# Point defects in crystals that contain fluorine compared by maximum atomic spin moment and gap between filled and empty levels

The table below lists the calculated maximum atomic spin moment and gap between filled and empty levels of 8 point defects in crystals that contain fluorine. All values were obtained with PBE in CP2K. The crystal structures used here had previously been relaxed with PBEsol.

| crystal | crystal structure | defect | max. spin moment of an atom (μB) | gap between filled and empty levels (eV) |
|---|---|---|---|---|
| Fe2TeSO8F2 | C2 | O vacancy (site 3 of 4), cell of 27 atoms | 4.10 | 0.71 |
| CrF2 | P2_1/c | 12.5% O, −1.2% biaxial strain in the (100) plane | 4.01 | 0.15 |
| SnF2 | P4_12_12 | 12.5% In | 0.86 | 0.41 |
| CaPbF4 | R-3m | In-doped, −1% biaxial strain in the (0001) plane, cell of 24 atoms | 0.83 | 0.27 |
| CaF2 | fluorite | Se-doped, cell of 24 atoms | 0.80 | 0.00 |
| RbKAlAgF6 | F-43m | F vacancy, cell of 39 atoms | 0.68 | 0.38 |
| K2TiF6 | P-3m1 | F interstitial, cell of 28 atoms | 0.38 | 0.91 |
| BaBrF | P4/nmm | F vacancy, cell of 23 atoms | 0.28 | 0.60 |

In this table, the maximum atomic spin moment and the gap between filled and empty levels show no clear relation to each other. The largest maximum atomic spin moment in the table belongs to the O vacancy in Fe2TeSO8F2 (4.10 μB), the smallest to the F vacancy in BaBrF (0.28 μB).